Calculations with LDA in Quantum ESPRESSO supply the density, lattice parameter a and formation energy of the 7 crystals of space group P3m1 that contain carbon gathered in the following table. Mean atomic masses are taken from the formula rather than from the calculations.

```
crystal    density (g/cm³)  mean atomic mass (u)  a (Å)  formation energy (eV/atom)
Si2Ge2SnC            4.869                  55.4   3.76                       0.273
HfSi2C3              6.344                  45.1   3.20                      -0.073
TiSi2C3              3.548                  23.3   3.13                      -0.140
HfSi5C6              4.941                  32.6   3.12                      -0.159
NbSi2C3              4.520                  30.9   3.13                       0.025
ZrSi2C3              4.257                  30.6   3.20                      -0.033
TaNbC               11.752                  95.3   3.08                      -0.590
```

As a rule, the lattice parameter a tends to be larger where the formation energy is higher. Against this tendency, NbSi2C3 has a higher formation energy than HfSi2C3 (0.025 eV/atom against -0.073 eV/atom) but a smaller lattice parameter a (3.13 Å against 3.20 Å). Of the crystals listed, Si2Ge2SnC has the largest lattice parameter a, 3.76 Å, and TaNbC the smallest, 3.08 Å.